**Crystals of the WC type: density of states near the Fermi level and lattice parameter a**

For 10 crystals of the WC type, the density of states near the Fermi level and lattice parameter a were calculated with r2SCAN using the unnamed code, and the results are collected in the table below. The mean atomic mass needs no calculation, since it follows from the formula alone.

```
crystal  DOS within 0.2 eV of the Fermi level (states/eV per atom)  mean atomic mass (u)  a (Å)
TiCu                                                          1.10                    56  2.689
TaCu                                                          0.60                   122  2.772
CuAu                                                          0.28                   130  2.836
MoGe                                                          0.36                    84  3.208
InCd                                                          0.41                   114  3.216
TiS                                                           0.16                    40  3.266
HfS                                                           0.06                   105  3.393
TaAs                                                          0.14                   128  3.407
TiTe                                                          0.30                    88  3.674
HfTe                                                          0.11                   153  3.750
```

The density of states near the Fermi level and the lattice parameter a broadly move in opposite directions. A crystal with a higher density of states near the Fermi level will usually have a smaller lattice parameter a, though not always. InCd and CuAu go against this tendency. The density of states near the Fermi level is higher for InCd (0.41 states/eV per atom) than for CuAu (0.28 states/eV per atom), whereas the lattice parameter a of InCd, 3.216 Å, is larger than that of CuAu, 2.836 Å. Of the crystals in the table, HfTe has the largest lattice parameter a (3.750 Å) and TiCu the smallest lattice parameter a (2.689 Å). Of the crystals in the table, 3 contain copper. Their mean lattice parameter a is 2.766 Å, whereas that of the rest is 3.416 Å.